## Results for aluminium-doped crystals: change in volume per atom and distance to the site's neighbours

We calculate the change in volume per atom and distance to the site's neighbours of 11 aluminium-doped crystals with PBEsol in GPAW, and the table below gives the results.

```
crystal	crystal structure	defect	change in volume (%)	mean distance to neighbours (Å)
Zr2Si	I4/mcm	Al-doped, cell of 24 atoms	0.963	2.7999
Zn2HgTe2Se	I-4m2	Al-doped, cell of 30 atoms	-0.179	2.6448
SiGe3	R3m	Al-doped, cell of 28 atoms	0.795	2.4654
Si5Ge6Sn	Pmm2	Al-doped, cell of 24 atoms	0.898	2.4587
Si5Ge2	R3m	Al-doped, cell of 42 atoms	0.508	2.4390
Si3Sn	R3m	Al-doped, cell of 28 atoms	-1.453	2.4249
Cd4Hg2SeS5	P3m1	Al-doped, cell of 36 atoms	-0.508	2.3795
TaC	rock salt	Al-doped, cell of 32 atoms	-0.695	2.1696
SnC	wurtzite	Al-doped, cell of 36 atoms	-1.351	2.0556
CdSnO3	R32	Al-doped, cell of 30 atoms	-2.481	2.0188
SiGe2C	P3m1	Al-doped, cell of 36 atoms	-0.110	1.9563
```

The change in volume per atom tends to rise with the distance to the site's neighbours: where the distance to the site's neighbours is larger, the change in volume per atom is mostly larger too. The tendency does not hold for Al-doped Si3Sn and Al-doped SiGe2C. Although Al-doped Si3Sn has the larger distance to the site's neighbours of the two, 2.4249 Å against 1.9563 Å, its change in volume per atom of −1.453 % is smaller than the −0.110 % of Al-doped SiGe2C.